Calculated values of distance to the site's neighbours and maximum atomic spin moment for 18 point defects in crystals that contain oxygen follow. Method: PBEsol, program: unnamed code.

```
crystal    crystal structure                                            defect  mean distance to neighbours (Å)  max. spin moment of an atom (μB)
Sc2AlInO6                 R3                        Cd-doped, cell of 40 atoms                            2.217                               0.1
CsPH2O4                 P2_1                                            25% Sn                            1.956                               0.1
MgMoO4                  C2/m                         V-doped, cell of 24 atoms                            1.716                               0.3
BaNiO2                  Cmcm                                          6.25% Al                            1.854                               0.3
CsIO3                    R3m                         P-doped, cell of 45 atoms                            2.370                               0.4
SnO2                  rutile                                          3.12% As                            2.429                               0.4
MgZnO2                  R-3m  25% Au, −1.5% biaxial strain in the (0001) plane                            2.275                               0.4
YNbO4                   C2/c                                           3.12% N                            1.959                               0.5
ZrO2                P4_2/nmc                        Ir-doped, cell of 48 atoms                            1.989                               0.5
La2Ti2O7              Cmc2_1                         V-doped, cell of 44 atoms                            1.898                               0.6
K2TaSbO6              P4/mmm                                           16.7% N                            2.022                               0.6
Ga2O3                   C2/m                        Cu-doped, cell of 30 atoms                            1.876                               0.8
ZnH2O2                     –                 Ni-doped, sheet, cell of 45 atoms                            2.053                               1.6
Al2O3                   R-3c                        Mo-doped, cell of 40 atoms                            2.063                               1.8
VMnO4                   Cmmm                                            25% Ti                            1.938                               2.3
Sr2CrO4               I4/mmm                        Fe-doped, cell of 35 atoms                            1.917                               2.7
Ba2NbFeO6             P4/mmm                        Pb-doped, cell of 30 atoms                            2.870                               3.2
LiVMnO4                 Cmcm                                           12.5% N                            1.775                               3.4
```

Knowing the maximum atomic spin moment of an entry says little about its distance to the site's neighbours in this table.